Using MACE at the MACE-MPA-0 level, the mean nearest-neighbour distance and lattice parameter c were worked out for 8 crystals of space group Cmc2_1 that contain antimony, as the table shows. The column of mean atomic masses derived from the formulas, not from the calculations.

```
crystal   mean nearest-neighbour distance (Å)  c (Å)  mean atomic mass (u)
K3SbS4                                 2.6927   7.86                    46
In3Sb2As                               2.7454   7.45                   110
BaCa2Sb2                               3.2212   7.43                    92
In3SbAs2                               2.7140   7.31                   103
Ga3Sb2As                               2.5597   6.99                    88
Al3Sb2P                                2.4806   6.87                    59
SiSb2O5                                1.8347   5.39                    44
MoSbP                                  2.4831   5.36                    83
```

Where the lattice parameter c was larger, the mean nearest-neighbour distance was usually larger too. Not every pair followed this tendency. K3SbS4 had the larger lattice parameter c (7.86 Å against 7.43 Å for BaCa2Sb2), yet its mean nearest-neighbour distance was smaller: 2.6927 Å against 3.2212 Å.